Table of density of states near the Fermi level, mean nearest-neighbour distance and band gap for sheets that contain selenium

The table lists the density of states near the Fermi level, mean nearest-neighbour distance and band gap of 10 sheets that contain selenium, as calculated with LDA in GPAW.

```
crystal                              form  DOS within 0.2 eV of the Fermi level (states/eV per atom)  mean nearest-neighbour distance (Å)  band gap (eV)
Re3WSe4S4                    single layer                                                      0.336                               2.4133           0.00
TaSeS                        single layer                                                      0.812                               2.4814           0.00
TaSnSe2S2                    single layer                                                      0.407                               2.4969           0.00
WSn3Se4S4                    single layer                                                      0.346                               2.4987           0.00
VTeSe                        single layer                                                      0.685                               2.5105           0.00
TiSe2       parallel, Se over a deeper Se                                                      0.294                               2.5113           0.00
TaWSe4                       single layer                                                      0.580                               2.5236           0.00
NbTeSe                       single layer                                                      1.022                               2.6270           0.00
ZrNbTe2Se2                   single layer                                                      0.527                               2.6515           0.00
Cd2TeSe                      single layer                                                      0.242                               2.7531           0.00
```

The density of states near the Fermi level and the mean nearest-neighbour distance vary largely independently of each other in the table. The largest mean nearest-neighbour distance in the table is found for Cd2TeSe (2.7531 Å), the smallest for Re3WSe4S4 (2.4133 Å).